## Data on point defects in crystals that contain selenium: change in volume per atom and substitution energy

Calculated with PBE+D3(BJ) in the unnamed plane-wave code, the change in volume per atom and substitution energy of 10 point defects in crystals that contain selenium are set out below.

```json
[
  {"crystal": "NbW2MoSe8", "crystal structure": "P3m1", "defect": "In-doped, cell of 48 atoms", "change in volume (%)": 1.7, "substitution energy (eV)": 4.2},
  {"crystal": "Ga4Te3Se", "crystal structure": "P-3m1", "defect": "P-doped, cell of 48 atoms", "change in volume (%)": -2.1, "substitution energy (eV)": 0.6},
  {"crystal": "GaInSe2", "crystal structure": "Pm", "defect": "Zn-doped, cell of 32 atoms", "change in volume (%)": -0.9, "substitution energy (eV)": 0.6},
  {"crystal": "Hf2TiSe6", "crystal structure": "P-3m1", "defect": "V-doped, cell of 36 atoms", "change in volume (%)": -0.6, "substitution energy (eV)": 1.7},
  {"crystal": "InSe", "crystal structure": "R3m", "defect": "Cl-doped, cell of 28 atoms", "change in volume (%)": 0.9, "substitution energy (eV)": 0.4},
  {"crystal": "GaIn3Te2Se2", "crystal structure": "P3m1", "defect": "Pb-doped, cell of 32 atoms", "change in volume (%)": 1.0, "substitution energy (eV)": 1.0},
  {"crystal": "SnSeS", "crystal structure": "P2/m", "defect": "P-doped, cell of 24 atoms", "change in volume (%)": -3.5, "substitution energy (eV)": 1.8},
  {"crystal": "NbWSe4", "crystal structure": "P-6m2", "defect": "V-doped, cell of 24 atoms", "change in volume (%)": -0.5, "substitution energy (eV)": -0.2},
  {"crystal": "TaSeS", "crystal structure": "P3m1", "defect": "I-doped, cell of 36 atoms", "change in volume (%)": 1.5, "substitution energy (eV)": 0.1},
  {"crystal": "AlGaIn2Se3S", "crystal structure": "P3m1", "defect": "Fe-doped, cell of 32 atoms", "change in volume (%)": -1.1, "substitution energy (eV)": 1.7}
]
```

The largest change in volume per atom in the table belongs to In-doped NbW2MoSe8, at 1.7 %, and the smallest to P-doped SnSeS, at -3.5 %. In this table the substitution energy and the change in volume per atom show no clear relation.

The defects considered carry no charge, and their energies assume that atoms are exchanged with the pure elements.